Crystals of space group P4/mmm: density of states near the Fermi level and Fermi velocity

The table holds density of states near the Fermi level and Fermi velocity for 15 crystals of space group P4/mmm. The values come from LDA calculations run in Elk 10.4.9. Before these calculations, each structure was relaxed with PBEsol. The mean atomic mass column follows directly from each formula.

<table>
<tr><th>crystal</th><th>DOS within 0.2 eV of the Fermi level (states/eV per atom)</th><th>mean Fermi velocity (×10⁵ m/s)</th><th>mean atomic mass (u)</th></tr>
<tr><td>CuIr</td><td>1.49</td><td>3.5</td><td>127.9</td></tr>
<tr><td>TiAl</td><td>0.92</td><td>3.6</td><td>37.4</td></tr>
<tr><td>NbIr</td><td>0.81</td><td>6.3</td><td>142.6</td></tr>
<tr><td>AgMo</td><td>0.68</td><td>6.0</td><td>101.9</td></tr>
<tr><td>NbTeF2</td><td>0.56</td><td>4.7</td><td>64.6</td></tr>
<tr><td>Al2CoCu</td><td>0.52</td><td>4.6</td><td>44.1</td></tr>
<tr><td>ZnTlPt2</td><td>0.45</td><td>5.3</td><td>165.0</td></tr>
<tr><td>TiNbN2</td><td>0.43</td><td>8.4</td><td>42.2</td></tr>
<tr><td>Al2RhRu</td><td>0.42</td><td>5.5</td><td>64.5</td></tr>
<tr><td>Al2Rh</td><td>0.41</td><td>7.3</td><td>52.3</td></tr>
<tr><td>Al2NiPt</td><td>0.38</td><td>7.6</td><td>76.9</td></tr>
<tr><td>In2TeS</td><td>0.37</td><td>8.9</td><td>97.3</td></tr>
<tr><td>Ga2TeS</td><td>0.32</td><td>9.3</td><td>74.8</td></tr>
<tr><td>HfTaC2</td><td>0.27</td><td>7.8</td><td>95.9</td></tr>
<tr><td>ZnCdPt2</td><td>0.23</td><td>10.6</td><td>142.0</td></tr>
</table>

Of all entries, CuIr has the highest density of states near the Fermi level, at 1.49 states/eV per atom, and ZnCdPt2 the lowest, at 0.23 states/eV per atom. Fermi velocity and density of states near the Fermi level tend to move in opposite directions in this table. NbIr goes against this: its Fermi velocity is higher than that of Al2CoCu (6.3 ×10⁵ m/s against 4.6 ×10⁵ m/s), yet its density of states near the Fermi level is higher (0.81 states/eV per atom against 0.52 states/eV per atom). The trend fails for AgMo and ZnTlPt2 as well: although AgMo has the higher Fermi velocity of the two (6.0 ×10⁵ m/s, compared with 5.3 ×10⁵ m/s for ZnTlPt2), its density of states near the Fermi level of 0.68 states/eV per atom is higher than the 0.45 states/eV per atom of ZnTlPt2.